# Density and volume per atom of crystals with the zinc-blende structure

We calculated the density and volume per atom of 12 crystals with the zinc-blende structure with CHGNet 0.3.0, using the chgnet package. The results are listed below. The column for mean atomic mass comes from the formula, not from the calculations.

| crystal | density (g/cm³) | mean atomic mass (u) | volume per atom (Å³) |
|---|---|---|---|
| AlN | 3.2 | 20.49 | 10.643 |
| BeS | 2.3 | 20.54 | 14.530 |
| BP | 3.0 | 20.89 | 11.706 |
| CuCl | 4.2 | 49.50 | 19.686 |
| YO | 4.8 | 52.45 | 18.071 |
| CuBr | 5.2 | 71.72 | 23.047 |
| SnS | 3.7 | 75.38 | 33.570 |
| CdSe | 5.3 | 95.69 | 29.872 |
| GeTe | 4.5 | 100.11 | 36.561 |
| TlF | 6.2 | 111.69 | 30.016 |
| HgS | 7.2 | 116.33 | 26.994 |
| GaBi | 7.0 | 139.35 | 33.197 |

GeTe has the largest volume per atom in the table, 36.561 Å³, and AlN has the smallest volume per atom, 10.643 Å³. There is a tendency for the volume per atom to be larger when the mean atomic mass is higher. The tendency does not hold for HgS and SnS. Although HgS has a higher mean atomic mass (116.33 u against 75.38 u), its volume per atom of 26.994 Å³ is smaller than the 33.570 Å³ of SnS.